## Crystals of space group I-4m2 that contain nitrogen: volume per atom, density and band gap

For 6 crystals of space group I-4m2 that contain nitrogen, the table gives the volume per atom, density and band gap obtained from PBE calculations in VASP 6.6.1. From the formula alone follows the mean atomic mass, which is therefore not a calculated quantity.

| crystal | mean atomic mass (u) | volume per atom (Å³) | density (g/cm³) | band gap (eV) |
|---|---|---|---|---|
| AlGaAsN | 46 | 16.589 | 4.645 | 0.00 |
| CaMgHN | 20 | 13.539 | 2.434 | 1.35 |
| YSc2InN4 | 44 | 12.775 | 5.681 | 0.78 |
| YAlIn2N4 | 50 | 12.544 | 6.644 | 0.00 |
| YSc2GaN4 | 38 | 12.127 | 5.213 | 0.67 |
| YSc2AlN4 | 33 | 11.817 | 4.599 | 0.45 |

Taken over the whole table, a smaller band gap is mostly found together with a higher mean atomic mass. Compare YSc2InN4 and YSc2AlN4. Although the mean atomic mass of YSc2InN4 is higher (44 u against 33 u), its band gap (0.78 eV) is larger than the 0.45 eV of YSc2AlN4. Along the series YSc2AlN4 0.45 eV, YSc2GaN4 0.67 eV, YSc2InN4 0.78 eV, where one element moves down its group, the band gap rises at each step.